Calculated distance to the site's neighbours and change in volume per atom of tungsten-doped crystals

This table holds the distance to the site's neighbours and change in volume per atom of 13 tungsten-doped crystals. All values were computed in MACE 0.3.16 at the MACE-MPA-0 level.

| crystal | crystal structure | defect | mean distance to neighbours (Å) | change in volume (%) |
|---|---|---|---|---|
| Ti2NbAlC2 | P3m1 | W-doped, cell of 48 atoms | 2.21 | −0.56 |
| ZrSiO4 | I4_1/amd | W-doped, cell of 48 atoms | 2.16 | −1.03 |
| TiCo | CsCl type | W-doped, cell of 32 atoms | 2.63 | −0.03 |
| Ta2O5 | Cmmm | W-doped, cell of 28 atoms | 2.01 | 0.34 |
| Ti2ReB2 | P4/mbm | W-doped, cell of 30 atoms | 2.62 | 0.56 |
| HfTi3N4 | R-3m | W-doped, cell of 32 atoms | 2.20 | −1.29 |
| LuYTa2O8 | C2 | W-doped, cell of 24 atoms | 1.94 | 0.09 |
| Ti2NbN3 | I4/mmm | W-doped, cell of 30 atoms | 2.14 | −0.81 |
| GaCuSe2 | I-42d | W-doped, cell of 32 atoms | 2.44 | 0.10 |
| BiVO4 | I4_1/amd | W-doped, cell of 36 atoms | 1.81 | 1.86 |
| TiTaC2 | R-3m | W-doped, cell of 32 atoms | 2.20 | −0.49 |
| VCoSb | half-Heusler | W-doped, cell of 24 atoms | 2.48 | 0.59 |
| Co2Mo | I4_1/amd | W-doped, −1.2% biaxial strain in the (001) plane, cell of 24 atoms | 2.75 | −0.02 |

The largest change in volume per atom in the set belongs to W-doped BiVO4 at 1.86 %, the smallest to W-doped HfTi3N4 at −1.29 %. Sorted by distance to the site's neighbours, the crystals show no clear pattern in their changes in volume per atom.